Each row of the table is one of 13 crystals of space group I4mm. The columns give the elastic constant C11, elastic constant C33, mean nearest-neighbour distance and minimum optical phonon frequency. All entries were obtained with MACE-MPA-0 in MACE 0.3.16.

```
crystal     C11 (GPa)  C33 (GPa)  mean nearest-neighbour distance (Å)  min. optical phonon at Γ (cm⁻¹)
AlCoCu            188        185                                 2.45                              178
Hf2TiC2N          527        585                                 2.21                              128
GdCo2SiGe         217        193                                 2.45                              109
SmNiPtSi2         184        152                                 2.49                               97
HfTiNbN3          461        379                                 2.16                               92
HfTiMoN3          470        368                                 2.12                               91
YZnPt             119        152                                 2.87                               82
Zr2VCN2           415        472                                 2.16                               68
HfTa2Nb2N5        503        452                                 2.21                               61
ScBiSeO2          147        114                                 2.38                               38
Sr3HfMoO7         233        223                                 2.18                               32
ScGaInSb3          73         86                                 2.88                               29
Ba3TaRhO7         203        144                                 2.20                               29
```

The table shows a tendency. A higher elastic constant C33 usually comes with a higher elastic constant C11. Zr2VCN2 and HfTiMoN3 go against this tendency. Zr2VCN2 has the higher elastic constant C33, 472 GPa against 368 GPa. Yet its elastic constant C11 is lower, 415 GPa against 470 GPa.

The mean elastic constant C11 is 475 GPa for the 5 crystals that contain nitrogen. For the rest it is 170 GPa. Sorted by elastic constant C11, the table starts with ScGaInSb3 at 73 GPa. It ends with Hf2TiC2N at 527 GPa. Limitation: the calculations say nothing about whether the crystals can be made. Some exist only on paper.